**Reading a table of crystals that contain molybdenum: formation energy, volume per atom and density**

The formation energy, volume per atom and density of 9 crystals that contain molybdenum appear in the table that follows. They come from calculations with PBE+D3(BJ), carried out in GPAW. We should add that the mean atomic mass comes from the formula of each crystal rather than from the calculations.

| crystal | structure | formation energy (eV/atom) | volume per atom (Å³) | density (g/cm³) | mean atomic mass (u) |
|---|---|---|---|---|---|
| ReMoS4 | Pmma | −0.7254 | 16.974 | 6.7 | 68.40 |
| TiTaMo2S8 | P3m1 | −1.1091 | 17.898 | 5.2 | 56.43 |
| W2MoSe3S3 | Cm | −0.7950 | 18.628 | 7.9 | 88.52 |
| HfWMo2Te8 | Pm | −0.2902 | 24.679 | 8.8 | 131.25 |
| TiMoSe2S2 | P3m1 | −0.9690 | 19.011 | 5.3 | 60.98 |
| MoTeS | P3m1 | −0.5912 | 20.367 | 6.9 | 85.20 |
| WMo3S8 | Imm2 | −1.0065 | 17.295 | 5.8 | 60.68 |
| Mo3Se5S | Cm | −0.7391 | 19.228 | 6.9 | 79.42 |
| Ti2NbMoS8 | P-6m2 | −1.1770 | 18.050 | 4.1 | 45.09 |

As a general tendency, where the volume per atom is larger, the mean atomic mass is higher too. Compare Ti2NbMoS8 with ReMoS4: Ti2NbMoS8 has the larger volume per atom, 18.050 Å³ as against 16.974 Å³, and yet its mean atomic mass (45.09 u) is lower than that of ReMoS4 (68.40 u). Of all the crystals listed, HfWMo2Te8 has the largest volume per atom (24.679 Å³) and ReMoS4 the smallest (16.974 Å³).